The following table gives calculated values for the mean nearest-neighbour distance, Debye temperature and entropy at 298 K of 15 crystals of two elements. The calculations were carried out in VASP with PBEsol.

```
crystal   structure  mean nearest-neighbour distance (Å)  elastic Debye temperature (K)  entropy at 298 K (J/(K·mol of atoms))
AlH3           R-3c                               1.7242                          898.0                                      8
TaN         WC type                               2.2177                          614.3                                     17
SiO2       P4_12_12                               1.6200                          545.5                                     16
Ga2O3          C2/m                               1.8677                          533.1                                     18
OsS2           Pa-3                               2.2807                          530.0                                     20
Ti3Al    Cu3Au type                               2.8288                          527.1                                     27
RhRu          P-3m1                               2.6114                          488.6                                     29
NiSi2      fluorite                               2.3341                          465.4                                     22
AlRu          P2_13                               2.4474                          459.1                                     26
MgSe      rock salt                               2.7237                          392.0                                     33
ZrOs      CsCl type                               2.8129                          364.4                                     33
CoTe      NiAs type                               2.5763                          328.8                                     36
CaTe      rock salt                               3.1499                          250.2                                     40
AuSn      NiAs type                               2.8150                          168.6                                     49
CdSe      NiAs type                               2.8320                          164.1                                     46
```

- Among these crystals, the mean nearest-neighbour distance is largest for CaTe and smallest for SiO2, with values of 3.1499 Å and 1.6200 Å respectively.
- There is a general tendency for the entropy at 298 K to be higher where the mean nearest-neighbour distance is larger.
- The trend does not hold for Ti3Al and CoTe. Although the mean nearest-neighbour distance of Ti3Al is larger (2.8288 Å compared with 2.5763 Å), its entropy at 298 K of 27 J/(K·mol of atoms) is lower than the 36 J/(K·mol of atoms) of CoTe.
- The crystals Ti3Al and AuSn agree closely in mean nearest-neighbour distance (2.8288 Å against 2.8150 Å) but differ markedly in entropy at 298 K (27 J/(K·mol of atoms) against 49 J/(K·mol of atoms)).